**Computed surface energy and mean nearest-neighbour distance of films with (110) faces**

What follows is a table of 8 films with (110) faces with their surface energy and mean nearest-neighbour distance. None of the values is measured. All were calculated at the PET-OMat-S level using UPET 0.3.1.

```
crystal       crystal structure   film  surface energy (J/m²)  mean nearest-neighbour distance (Å)
BiVO4(110)             I4_1/amd  7.7 Å                  0.513                               1.8460
CoSi(110)             CsCl type  5.8 Å                  0.850                               2.3646
AgAu(110)                P4/mmm  6.2 Å                  0.860                               2.8934
LiGa2Ir(110)            Heusler  4.3 Å                  0.868                               2.5828
ScAlN2(110)              P4/mmm  8.6 Å                  0.983                               2.0784
CoSi2(110)               P4/mmm  5.7 Å                  1.102                               2.3095
InN(110)              rock salt  9.8 Å                  1.383                               2.2668
HfRu(110)             CsCl type  6.8 Å                  2.208                               2.7515
```

Of all the crystals listed, HfRu(110) has the highest surface energy (2.208 J/m²) and BiVO4(110) the lowest (0.513 J/m²). Knowing the surface energy of a crystal in this table tells us little about its mean nearest-neighbour distance. Compare CoSi(110) with AgAu(110). The surface energy is almost equal (0.850 J/m² against 0.860 J/m²), while the mean nearest-neighbour distance is 2.3646 Å for the one and 2.8934 Å for the other.